Calculations with LDA in VASP 6.6.1 gave the substitution energy and change in volume per atom shown below for 10 point defects in crystals that contain silver.

```
crystal     crystal structure                                                             defect  substitution energy (eV)  change in volume (%)
Ag3Sb                    Pmm2                                         Zn-doped, cell of 32 atoms                       0.1                −0.192
MgAg2                    Immm                                         Cu-doped, cell of 27 atoms                       0.9                −1.681
InAg6Sn                P4/mmm  As-doped, +3% biaxial strain in the (001) plane, cell of 32 atoms                       0.4                −0.736
LiAgCl2              I4_1/amd                                          K-doped, cell of 32 atoms                      −2.7                 2.662
Ti2Ag                  I4/mmm                                         Au-doped, cell of 27 atoms                      −0.9                 0.022
LiAg7                   Fm-3m                                         Ni-doped, cell of 32 atoms                       0.6                −1.426
Ag                        fcc                                         Pd-doped, cell of 27 atoms                      −0.1                −0.442
YAg2                   I4/mmm                                         Ta-doped, cell of 27 atoms                       2.6                −2.020
Al4Ni2AgRu             P4/mmm                                         Cu-doped, cell of 32 atoms                      −0.6                −1.377
AgI                 rock salt                                         Ca-doped, cell of 32 atoms                      −3.0                 1.471
```

The change in volume per atom is largest for K-doped LiAgCl2, at 2.662 %, and smallest for Ta-doped YAg2, at −2.020 %. Sorting by substitution energy shows a tendency: a higher substitution energy is usually paired with a smaller change in volume per atom. Compare Zn-doped Ag3Sb and Cu-doped Al4Ni2AgRu. The substitution energy is 0.1 eV for Zn-doped Ag3Sb and −0.6 eV for Cu-doped Al4Ni2AgRu, and the change in volume per atom is −0.192 % for Zn-doped Ag3Sb and −1.377 % for Cu-doped Al4Ni2AgRu. The crystal with the higher substitution energy thus has the larger change in volume per atom, against the tendency.

All defects are neutral, and defect energies refer to atoms exchanged with the pure elements.